# Gold-doped crystals: calculated distance to the site's neighbours, maximum atomic spin moment, maximum gap near the Fermi level and change in volume per atom

The following table summarizes the distance to the site's neighbours, maximum atomic spin moment, maximum gap near the Fermi level and change in volume per atom of 8 gold-doped crystals, as calculated with VASP at the r2SCAN level.

```
crystal  crystal structure                      defect  mean distance to neighbours (Å)  max. spin moment of an atom (μB)  max. gap near the Fermi level (eV)  change in volume (%)
TiZn2O4             P4_322  Au-doped, cell of 28 atoms                             2.31                               0.5                                0.31                  2.68
Mg2ZnO3              P-6m2  Au-doped, cell of 48 atoms                             2.28                               0.5                                0.83                  1.62
ZnF2                rutile  Au-doped, cell of 24 atoms                             2.25                               0.7                                1.09                  4.04
AlCuO2                R-3m  Au-doped, cell of 28 atoms                             2.17                               0.8                                1.11                  5.37
SiC               wurtzite  Au-doped, cell of 72 atoms                             2.13                               0.6                                1.17                  1.30
Mg3ZnO4               C2/m  Au-doped, cell of 32 atoms                             2.29                               0.5                                1.19                  3.07
CaMgF4              I4_1md  Au-doped, cell of 24 atoms                             2.27                               0.7                                2.38                 −0.31
MgSiO3                C2/c  Au-doped, cell of 40 atoms                             2.30                               0.6                                2.44                  4.36
```

- The distance to the site's neighbours ranges from 2.13 Å for Au-doped SiC to 2.31 Å for Au-doped TiZn2O4.
- A tendency for the distance to the site's neighbours to be smaller in crystals whose maximum atomic spin moment is larger can be seen in the table.
- An exception is found for Au-doped ZnF2 and Au-doped SiC. The maximum atomic spin moment of Au-doped ZnF2 is larger (0.7 μB against 0.6 μB), yet its distance to the site's neighbours is larger (2.25 Å against 2.13 Å).
- When the crystals are grouped, the 4 that contain magnesium show a mean distance to the site's neighbours of 2.29 Å, while the remainder show 2.21 Å.